The longitudinal speed of sound, Young's modulus and mean nearest-neighbour distance tabulated here were calculated for 16 crystals of space group Cm that contain oxygen. The calculations used MACE-MPA-0 and were run in MACE.

```
crystal       longitudinal speed of sound (km/s)  Young's modulus (GPa)  mean nearest-neighbour distance (Å)
ZnSiO3                                      5.93                    118                                 1.75
HfIn2GeO7                                   5.18                    107                                 1.91
Mg3Zn2CuO6                                  6.43                    100                                 1.98
LuYO3                                       5.12                    146                                 2.21
Mg2ZnCdCu2O6                                5.46                     73                                 2.00
MgZn3Cd2O6                                  5.21                     83                                 2.03
MgZn5O6                                     6.06                    111                                 2.00
MgZnCd2O4                                   4.99                     73                                 2.05
MgZnGe2O6                                   6.25                    143                                 1.82
MgBeO2                                      8.93                    163                                 1.75
BaSr3Cu4O8                                  5.03                     99                                 2.07
Mg6Al3GaO12                                 7.97                    121                                 1.95
TiSiN2O                                     7.56                    142                                 1.73
Lu2ScNbO7                                   5.26                    103                                 1.98
Mg2MoSiO7                                   6.99                    128                                 1.78
ZrSiN2O                                     6.49                    128                                 1.79
```

There is a general tendency for the longitudinal speed of sound to be lower where the mean nearest-neighbour distance is larger, although the pattern is not strict. One departure from the trend involves Mg6Al3GaO12 and ZnSiO3. The mean nearest-neighbour distance is 1.95 Å for Mg6Al3GaO12 and 1.75 Å for ZnSiO3, whereas the longitudinal speed of sound is 7.97 km/s and 5.93 km/s respectively, so the longitudinal speed of sound of Mg6Al3GaO12 is higher despite its larger mean nearest-neighbour distance. In terms of mean nearest-neighbour distance, LuYO3 (2.21 Å) and TiSiN2O (1.73 Å) mark the two ends of the range.